**Films that contain calcium: surface energy, work function and band gap**

This table gives calculated values of the surface energy, work function and band gap for 16 films that contain calcium. All calculations were carried out with r2SCAN in the unnamed code.

```
crystal           crystal structure    film  surface energy (J/m²)  work function (eV)  band gap (eV)
CaSiGe(11-20)                   R3m   7.8 Å                   1.04               3.191           0.00
CaGa2(10-10)               P6_3/mmc   3.8 Å                   1.05               3.254           0.00
Ca2CuO3(100)                   Immm   9.7 Å                   1.58               3.101           0.00
CaVO3(100)                     Pnma   8.0 Å                   1.02               4.076           0.00
CaCu2O3(100)                   Pmmn   6.1 Å                   0.91               3.931           0.00
CaRuO3(100)                    Pnma  11.1 Å                   1.43               4.505           0.00
CaEu(11-20)                 WC type  11.7 Å                   0.54               2.542           0.00
Ca2InN(001)                    Cmcm   5.0 Å                   0.64               2.937           0.00
CaCo2Si2(100)                I4/mmm   9.6 Å                   2.01               4.112           0.00
CaLi2(10-10)               P6_3/mmc  15.9 Å                   0.54               2.868           0.00
CaNiGe(100)                  P4/nmm  12.4 Å                   0.97               3.261           0.00
CaGaPt(010)                    Pnma   4.4 Å                   0.96               2.616           0.00
BaCa5(100)                     C2/m   9.8 Å                   0.46               2.830           0.00
CaRu4Sn6(001)                 I-42m   9.8 Å                   1.47               4.683           0.00
Sr2Ca2BiSbO(100)               I4mm  11.9 Å                   0.98               3.091           0.00
Ca4P2O(100)                  I4/mmm   6.8 Å                   1.12               3.066           0.00
```

There is a general tendency for the work function to rise with the surface energy: a higher surface energy mostly goes with a larger work function. Compare Ca4P2O(100) with CaCu2O3(100): Ca4P2O(100) has the higher surface energy (1.12 J/m² against 0.91 J/m²) but the smaller work function (3.066 eV against 3.931 eV).

CaSiGe(11-20) and CaVO3(100) have nearly the same surface energy (1.04 J/m² and 1.02 J/m²), but clearly different values of work function: 3.191 eV and 4.076 eV. At the top of the range for surface energy is CaCo2Si2(100), with 2.01 J/m². At the bottom is BaCa5(100), with 0.46 J/m².